We calculated band gap, lattice parameter a and formation energy for 9 crystals of space group Cc that contain phosphorus with r2SCAN, using the unnamed plane-wave code, and put the results in the table below. Just to be clear, the mean atomic mass comes from the formula, not from the calculations.

```
crystal    mean atomic mass (u)  band gap (eV)   a (Å)  formation energy (eV/atom)
TiGeP2O                      40            0.9  10.811                      -0.808
SiGe5P8                      46            0.6   9.993                       0.117
Ga3AsP2                      58            1.8   6.761                      -0.500
Ga2InAsP2                    65            1.3   6.943                      -0.442
ZnSnAsP                      72            0.8   8.141                      -0.267
GaIn2AsP2                    73            1.0   7.131                      -0.407
In3AsP2                      80            0.7   7.315                      -0.379
CdSnAsP                      84            0.3   8.537                      -0.190
CdPbAsP                     106            0.0   8.650                      -0.032
```

Ga3AsP2 has the largest band gap here, 1.8 eV. At the other end is CdPbAsP, with 0.0 eV. Band gap and formation energy mostly pull in opposite directions in this table. Ga2InAsP2 and TiGeP2O don't follow the trend. The band gap of Ga2InAsP2 is 1.3 eV, that of TiGeP2O 0.9 eV, yet Ga2InAsP2 has the higher formation energy: -0.442 eV/atom against -0.808 eV/atom. Of the crystals listed, 3 contain gallium. Their band gap averages 1.4 eV, against 0.6 eV for the remaining ones.

The calculations say nothing about whether each of these crystals can be made, and some of them exist only on paper.